For 6 cadmium-doped crystals, the substitution energy, maximum atomic spin moment and gap between filled and empty levels given below were calculated with r2SCAN+D3(BJ), using the unnamed code.

| crystal | crystal structure | defect | substitution energy (eV) | max. spin moment of an atom (μB) | gap between filled and empty levels (eV) |
|---|---|---|---|---|---|
| As2S3 | P2_1/c | Cd-doped, cell of 40 atoms | 0.6 | 0.270 | 0.451 |
| Ga2S3 | P6_1 | Cd-doped, cell of 30 atoms | 1.3 | 0.391 | 0.736 |
| Al4Se3S | P3m1 | Cd-doped, cell of 32 atoms | 1.5 | 0.061 | 0.000 |
| SnS2 | P6_3mc | Cd-doped, cell of 54 atoms | 2.2 | 0.236 | 0.118 |
| TiAl2O5 | Cmcm | Cd-doped, cell of 48 atoms | 8.0 | 0.200 | 0.398 |
| Y2O3 | P-3m1 | Cd-doped, cell of 45 atoms | 8.6 | 0.138 | 0.000 |

The table shows a tendency for the maximum atomic spin moment to rise with the gap between filled and empty levels. Cd-doped TiAl2O5 departs from this tendency: its gap between filled and empty levels is larger than that of Cd-doped SnS2 (0.398 eV against 0.118 eV), yet its maximum atomic spin moment is smaller (0.200 μB against 0.236 μB). The maximum atomic spin moment is largest for Cd-doped Ga2S3, at 0.391 μB, and smallest for Cd-doped Al4Se3S, at 0.061 μB. The pure elements serve as the reference for exchanged atoms in the defect energies, all defects being neutral.